We collect here the formation energy and mean nearest-neighbour distance of 11 crystals of space group C222 that contain germanium. Each value was computed with SevenNet-l3i5 using SevenNet 0.13.0.

| crystal | formation energy (eV/atom) | mean nearest-neighbour distance (Å) |
|---|---|---|
| Ge2SnO6 | −1.455 | 1.7700 |
| Ti2GeO6 | −2.550 | 1.7833 |
| Hf2GeO6 | −2.735 | 1.8373 |
| Zr2GeO6 | −2.614 | 1.8536 |
| Hf2SiGeO8 | −2.678 | 1.8769 |
| ZrTiGe2O8 | −2.304 | 1.9443 |
| ZrHfGe2O8 | −2.414 | 1.9540 |
| Si4Ge6SnPb | 0.085 | 2.4797 |
| Cr2MoGe6 | −0.014 | 2.5857 |
| InPd2Ge | −0.238 | 2.6773 |
| Ge5Pb3 | 0.193 | 2.8016 |

Crystals with a higher formation energy tend to have a larger mean nearest-neighbour distance. One exception concerns Ge2SnO6 and Hf2SiGeO8. Of the two, Ge2SnO6 has the higher formation energy, at −1.455 eV/atom compared with −2.678 eV/atom. Its mean nearest-neighbour distance of 1.7700 Å is nevertheless smaller than the 1.8769 Å found for Hf2SiGeO8. The mean formation energy is −2.393 eV/atom over the 7 crystals that contain oxygen. Over all other crystals it is 0.007 eV/atom. Across the table, the formation energy is highest for Ge5Pb3 and lowest for Hf2GeO6. The two values are 0.193 eV/atom and −2.735 eV/atom.